Crystals that contain oxygen: Poisson's ratio and Young's modulus

The table lists the Poisson's ratio and Young's modulus of 9 crystals that contain oxygen, calculated with SG4 in VASP 6.6.1. Unlike the other columns, the mean atomic mass needs no calculation beyond the formula.

| crystal | structure | mean atomic mass (u) | Poisson's ratio | Young's modulus (GPa) |
|---|---|---|---|---|
| ReO3 | ReO3 type | 58.55 | 0.2825 | 336.82 |
| CaGeO3 | cubic perovskite | 32.14 | 0.2295 | 308.11 |
| BaGeO3 | cubic perovskite | 51.59 | 0.2061 | 283.38 |
| Ba2ZrTiO6 | Fm-3m | 50.97 | 0.2445 | 259.63 |
| BaZrO3 | cubic perovskite | 55.31 | 0.2486 | 244.35 |
| MgAlGaO4 | Imma | 26.43 | 0.2944 | 227.13 |
| Mg2AlGa3O8 | R-3m | 29.48 | 0.3022 | 213.15 |
| AlInO2 | I4mm | 43.45 | 0.3570 | 94.52 |
| Ba2Cu2O3 | C2/m | 64.25 | 0.3392 | 46.94 |

On the whole, as Young's modulus rises, Poisson's ratio falls, with some departures. An exception: ReO3, with Young's modulus 336.82 GPa, has a Poisson's ratio of 0.2825, while BaGeO3, with Young's modulus 283.38 GPa, has 0.2061. So ReO3 has the higher Young's modulus, but its Poisson's ratio is higher. Young's modulus ranges from 46.94 GPa for Ba2Cu2O3 to 336.82 GPa for ReO3.